A computational survey of band gaps in crystals of space group P4mm

We report the band gaps of 6 crystals of space group P4mm, calculated at the optB88-vdW level with SIESTA 5.4.2. Structural relaxation was carried out beforehand at the rev-vdW-DF2 level. The mean atomic mass is not a calculated quantity but follows directly from the chemical formula.

| crystal | band gap (eV) | mean atomic mass (u) |
|---|---|---|
| MgCdSn2O4 | 0.43 | 55 |
| CaZnSn2O4 | 1.50 | 51 |
| ZnCdSn2O4 | 0.19 | 60 |
| CaZnSn2S4 | 0.00 | 59 |
| CaZnSn2Se4 | 0.00 | 82 |
| CdCuSn2O4 | 0.00 | 60 |

The mean atomic mass and the band gap broadly move in opposite directions: where the former is higher, the latter is usually smaller. One exception is ZnCdSn2O4 relative to CaZnSn2S4. The mean atomic mass is 60 u for ZnCdSn2O4 and 59 u for CaZnSn2S4, but the band gap of ZnCdSn2O4, 0.19 eV, is larger than the 0.00 eV of CaZnSn2S4.